Below are 11 films with (100) faces that contain fluorine with their band gap and electron affinity. Every value comes from a PBEsol calculation in VASP.

| crystal | crystal structure | film | band gap (eV) | electron affinity (eV) |
|---|---|---|---|---|
| SrCa2F6(100) | I4/mmm | 3.9 Å | 6.0 | 1.2 |
| NaMgF3(100) | Pnma | 8.2 Å | 5.9 | 2.2 |
| CsScF4(100) | I-4m2 | 12.2 Å | 5.5 | 2.3 |
| Cs2IF(100) | P4/mbm | 13.1 Å | 2.7 | 0.8 |
| BaLiTeF(100) | P4/nmm | 6.7 Å | 1.6 | 2.2 |
| Sr2Zn2AsPF2(100) | – | 8 Å, P at the surface | 1.2 | 2.5 |
| SrZnAsF(100) | P4/nmm | 4.1 Å | 0.9 | 3.2 |
| Cs2NF(100) | – | 7 Å, Cs at the surface | 0.7 | 3.3 |
| Sr2Zn2SbAsF2(100) | – | 8 Å, Sb at the surface | 0.5 | 2.7 |
| AlFeF5(100) | Immm | 3.6 Å | 0.4 | 5.0 |
| MgFeF4(100) | Cmmm | 6.7 Å | 0.2 | 5.5 |

There is a tendency for the band gap to be smaller in crystals whose electron affinity is larger. NaMgF3(100) and Cs2IF(100) go against the tendency. With 2.2 eV against 0.8 eV, the electron affinity of NaMgF3(100) is larger, while its band gap, 5.9 eV, is larger than that of Cs2IF(100), 2.7 eV.